**Results for single layers: electron affinity, ionisation energy and band gap**

Each row of the table is one of 9 single layers, with its electron affinity, ionisation energy and band gap as obtained from PBE+SOC calculations in VASP 6.6.1. Before these calculations, the structures had been relaxed with a different method, PBE.

| crystal | electron affinity (eV) | ionisation energy (eV) | band gap (eV) |
|---|---|---|---|
| GeO2 | 5.447 | 8.4 | 3.0 |
| GeS2 | 4.303 | 5.7 | 1.4 |
| GeSnO2 | 3.165 | 5.4 | 2.3 |
| GeS | 3.366 | 5.1 | 1.7 |
| WMoSe4 | 3.754 | 5.0 | 1.3 |
| GeSe2 | 4.364 | 4.9 | 0.6 |
| WMoTe4 | 3.733 | 4.6 | 0.9 |
| GeSe | 3.390 | 4.5 | 1.1 |
| GeTe | 3.379 | 4.2 | 0.8 |

Of the crystals in the table, GeO2 has the highest ionisation energy, at 8.4 eV, and GeTe has the lowest, at 4.2 eV. The ionisation energy mostly follows the band gap, so that a larger band gap tends to come with a higher ionisation energy. One exception is GeSe compared with GeSe2: its band gap is larger, 1.1 eV against 0.6 eV, but its ionisation energy of 4.5 eV is lower than the 4.9 eV of GeSe2.